# Crystals of space group P4mm: density, density of states near the Fermi level and volume per atom

Here 15 crystals of space group P4mm appear with their density, density of states near the Fermi level and volume per atom, each computed with PBEsol using VASP.

| crystal | density (g/cm³) | DOS within 0.2 eV of the Fermi level (states/eV per atom) | volume per atom (Å³) |
|---|---|---|---|
| HfNbPb2O6 | 9.53 | 0.45 | 13.62 |
| ZnFeNiPb | 10.67 | 0.85 | 15.06 |
| Ca2LaPC | 3.54 | 0.11 | 24.56 |
| CaNb2PbO6 | 6.78 | 0.31 | 12.96 |
| Ba2ZrHfP4 | 5.03 | 0.06 | 27.55 |
| TaAl3Ag2 | 8.11 | 0.43 | 16.31 |
| Ti2V2SiGe | 5.75 | 0.56 | 14.37 |
| TaCo3Ru3W | 13.69 | 0.89 | 12.81 |
| BaPd2AsP | 7.29 | 0.39 | 20.78 |
| BaPd2GeP | 7.66 | 0.44 | 19.68 |
| NbCo2Mo | 9.59 | 1.11 | 13.27 |
| ScNbGe2Te2 | 7.37 | 0.36 | 20.21 |
| LiZnAl | 3.30 | 0.36 | 16.65 |
| Fe3CoNiPd | 9.27 | 1.01 | 11.69 |
| AlNiCuIr | 11.57 | 0.67 | 12.25 |

The table shows a tendency for the density to increase with the density of states near the Fermi level. Ti2V2SiGe and TaAl3Ag2 go against this tendency: Ti2V2SiGe has the higher density of states near the Fermi level (0.56 states/eV per atom against 0.43 states/eV per atom), yet its density is lower (5.75 g/cm³ against 8.11 g/cm³). A further counterexample comes from Fe3CoNiPd and AlNiCuIr. The density of states near the Fermi level of Fe3CoNiPd (1.01 states/eV per atom) exceeds that of AlNiCuIr (0.67 states/eV per atom), yet Fe3CoNiPd has a density of 9.27 g/cm³, which is lower than the 11.57 g/cm³ of AlNiCuIr. TaCo3Ru3W has the highest density in the table, 13.69 g/cm³, and LiZnAl the lowest, 3.30 g/cm³.